Computed elastic constant C13, elastic constant C11 and electronic permittivity of selected crystals that contain tin

The table lists the elastic constant C13, elastic constant C11 and electronic permittivity of 9 crystals that contain tin, calculated with PBEsol in VASP.

```
crystal,structure,C13 (GPa),C11 (GPa),electronic relative permittivity
SnSiO4,I-4,15,45.8,2.6
Li2ZnSnS4,I-42m,33,63.5,5.3
Ba2SnO4,I4/mmm,73,195.0,4.4
Mg2TiSnO6,R3,88,298.5,4.4
SrCaSn2O6,P4/mmm,82,311.8,4.2
HfGe2SnO8,I-4m2,137,350.3,4.4
SiGeSn2O8,I-4,133,363.7,4.8
Si4SnC5,I-4,129,382.3,7.8
Si3SnC4,P3m1,62,402.9,7.8
```

A higher electronic permittivity is mostly accompanied by a higher elastic constant C11. For Li2ZnSnS4 and SrCaSn2O6 the trend does not hold: Li2ZnSnS4 has the higher electronic permittivity (5.3, 4.2 for SrCaSn2O6), and its elastic constant C11 of 63.5 GPa is lower than the 311.8 GPa of SrCaSn2O6.